Calculated volume per atom, band gap and maximum atomic spin moment of crystals that contain fluorine

Using SIESTA, PBE+U calculations were carried out for 18 crystals that contain fluorine. The table holds their calculated volume per atom, band gap and maximum atomic spin moment.

| crystal | structure | volume per atom (Å³) | band gap (eV) | max. spin moment of an atom (μB) |
|---|---|---|---|---|
| K2NiF4 | I4/mmm | 15.6 | 5.3 | 1.77 |
| K2CoF4 | I4/mmm | 15.9 | 0.0 | 2.69 |
| VF2 | rutile | 13.3 | 2.0 | 2.79 |
| KNaCoF4 | I4mm | 15.2 | 3.1 | 2.74 |
| MnF2 | rutile | 13.5 | 3.7 | 4.70 |
| MnNiF4 | Cmmm | 12.4 | 3.3 | 4.68 |
| CrF2 | P2_1/c | 13.7 | 2.0 | 3.79 |
| KNaNiF4 | I4mm | 14.7 | 5.0 | 1.78 |
| Rb3MnF6 | I4/mmm | 19.3 | 2.0 | 3.77 |
| Na2LiFeF6 | P-3m1 | 13.1 | 3.4 | 4.27 |
| NbCrF6 | I4/mmm | 18.0 | 0.2 | 3.75 |
| LiTl2FeF6 | P-3m1 | 16.3 | 3.3 | 4.26 |
| LiCoF4 | I4_1/amd | 12.5 | 1.8 | 3.19 |
| ZrNiF6 | Fm-3m | 16.7 | 5.4 | 1.82 |
| CsKMnF6 | F-43m | 18.6 | 3.3 | 2.93 |
| K2LiFeF6 | P-3m1 | 15.0 | 3.5 | 4.26 |
| Rb3CrF6 | I4/mmm | 19.8 | 3.7 | 2.87 |
| K2MnF4 | I4/mmm | 17.0 | 3.9 | 4.65 |

In this set, the band gap did not follow the volume per atom in any clear way. The band gap was largest for ZrNiF6, with 5.4 eV, and smallest for K2CoF4, with 0.0 eV.